**Maximum gap near the Fermi level, distance to the site's neighbours, change in volume per atom and substitution energy of point defects in crystals that contain sulfur**

The table lists maximum gap near the Fermi level, distance to the site's neighbours, change in volume per atom and substitution energy for 6 point defects in crystals that contain sulfur, calculated with PBE+D3(BJ) in VASP.

```
crystal  crystal structure                                                                defect  max. gap near the Fermi level (eV)  mean distance to neighbours (Å)  change in volume (%)  substitution energy (eV)
SnSeS                 P3m1                                            As-doped, cell of 27 atoms                                 0.2                           2.7310                  -2.1                     1.558
WS2               P6_3/mmc     P-doped, +2% biaxial strain in the (0001) plane, cell of 24 atoms                                 0.4                           2.4264                  -1.2                     1.724
MoS2              P6_3/mmc  As-doped, +3.6% biaxial strain in the (0001) plane, cell of 24 atoms                                 0.2                           2.5425                  -1.2                     1.713
W4SeS7                  Cm                                            Cl-doped, cell of 24 atoms                                 0.7                           2.5240                   0.0                     1.666
WSeS                  P3m1                                            Ta-doped, cell of 36 atoms                                 0.5                           2.4467                   0.0                    -0.960
SiS2                  Ibam                                            As-doped, cell of 36 atoms                                 1.4                           2.3553                   0.2                     2.277
```

On the whole, the change in volume per atom is larger for crystals whose maximum gap near the Fermi level is larger. As-doped SiS2 has the largest change in volume per atom in the table (0.2 %), and As-doped SnSeS has the smallest change in volume per atom (-2.1 %). Reference for defect energies: neutral defects, atoms exchanged with the pure elements.